A table of crystals that contain phosphorus: band gap and effective electron mass

The table below lists the band gap and effective electron mass of 9 crystals that contain phosphorus, all calculated with r2SCAN+D3(BJ) in VASP 6.6.1.

| crystal | band gap (eV) | electron mass (mₑ) |
|---|---|---|
| AlGePS (P3m1) | 1.1 | 0.5 |
| Ca2AuP (Heusler) | 0.6 | 0.2 |
| InBPN (P-6m2) | 0.4 | 0.3 |
| P2Te2Se (R-3m) | 0.3 | 0.1 |
| B2PN (P-6m2) | 0.6 | 0.1 |
| As3PS6 (Pm) | 0.8 | 0.3 |
| ZnPS3 (C2/m) | 2.6 | 0.3 |
| PF5 (P6_3/mmc) | 8.5 | 0.7 |
| AlB7P8 (Fmm2) | 0.8 | 0.3 |

- Where the effective electron mass is larger, the band gap is usually larger as well.
- The trend is not without exceptions. The effective electron mass of InBPN is larger than that of Ca2AuP, 0.3 mₑ compared with 0.2 mₑ, but the band gap of InBPN is smaller: 0.4 eV against 0.6 eV.
- The band gap spans the range from 0.3 eV for P2Te2Se to 8.5 eV for PF5.